This table holds mean nearest-neighbour distance and density for 9 crystals of space group R3m. The values come from MS2 calculations run in VASP 6.6.1.

<table>
<tr><th>crystal</th><th>mean nearest-neighbour distance (Å)</th><th>density (g/cm³)</th></tr>
<tr><td>ZnS</td><td>2.329</td><td>4.14</td></tr>
<tr><td>AlBN2</td><td>1.641</td><td>3.35</td></tr>
<tr><td>ZnSe</td><td>2.443</td><td>5.32</td></tr>
<tr><td>Tl3AsSe3</td><td>2.726</td><td>7.63</td></tr>
<tr><td>ZnBeS2</td><td>2.154</td><td>3.43</td></tr>
<tr><td>AlInAs2</td><td>2.499</td><td>4.75</td></tr>
<tr><td>KTaS3</td><td>2.500</td><td>4.50</td></tr>
<tr><td>K4TaNb3S12</td><td>2.509</td><td>3.50</td></tr>
<tr><td>ZnTe</td><td>2.625</td><td>5.73</td></tr>
</table>

Of all entries, Tl3AsSe3 has the highest density (7.63 g/cm³) and AlBN2 the lowest density (3.35 g/cm³). In most pairs, the crystal with the higher density also has the larger mean nearest-neighbour distance. ZnSe and K4TaNb3S12 go against this. The density is 5.32 g/cm³ for ZnSe and 3.50 g/cm³ for K4TaNb3S12, while the mean nearest-neighbour distance is 2.443 Å for ZnSe and 2.509 Å for K4TaNb3S12, so ZnSe has the smaller mean nearest-neighbour distance despite its higher density. Replacing one element by its heavier group neighbours, as in ZnS 4.14 g/cm³, ZnSe 5.32 g/cm³, ZnTe 5.73 g/cm³, increases the density each time. The 4 crystals that contain sulfur have a mean density of 3.89 g/cm³. The others average 5.36 g/cm³.